## Crystals that contain lutetium: band gap and mean nearest-neighbour distance

Here are 8 crystals that contain lutetium with their band gap and mean nearest-neighbour distance. The values come from optB88-vdW calculations run in CP2K 2026.2.

```
crystal       structure  band gap (eV)  mean nearest-neighbour distance (Å)
LuYF6             Fm-3m           6.35                               2.1484
LuScAs2O8         I-4m2           3.46                               1.8040
CsLuCdS3           Cmcm           2.55                               2.7180
CaLuScTe2Se2       P2/m           0.59                               2.8057
Lu3InC            Pm-3m           0.00                               2.5743
LuC2             I4/mmm           0.00                               1.6548
Lu3InN            Pm-3m           0.00                               2.5251
LuOs2Si2         I4/mmm           0.00                               2.5454
```

Of all the crystals here, LuC2 has the smallest mean nearest-neighbour distance, 1.6548 Å, and CaLuScTe2Se2 the largest, 2.8057 Å. Mean nearest-neighbour distance and band gap don't follow each other in any obvious way here.